What follows are 7 crystals of space group Fm-3m with their elastic constant C11, lattice parameter a and Young's modulus. Every value comes from our own PET-MAD-S 1.6+D3(BJ) calculations in UPET.

```
crystal,C11 (GPa),a (Å),Young's modulus (GPa)
SrV2O6,425.9,7.450,331.6
V2CdO6,416.4,7.386,263.0
Ba2TiPbO6,277.3,8.261,229.9
Cs2TaNbS6,170.5,9.782,130.8
Rb2TaNbS6,170.2,9.710,120.5
Cs7KF8,54.9,11.817,31.7
Cs2SnF6,43.5,9.084,42.3
```

The Young's modulus and the elastic constant C11 mostly rise together here, with a few crystals out of step. Take Cs2SnF6 (Young's modulus 42.3 GPa, elastic constant C11 43.5 GPa) and Cs7KF8 (Young's modulus 31.7 GPa, elastic constant C11 54.9 GPa). The first has the higher Young's modulus, but its elastic constant C11 is lower, which goes against the trend. For the 3 entries that contain oxygen, the mean elastic constant C11 comes to 373.2 GPa. For all other entries it is 109.8 GPa.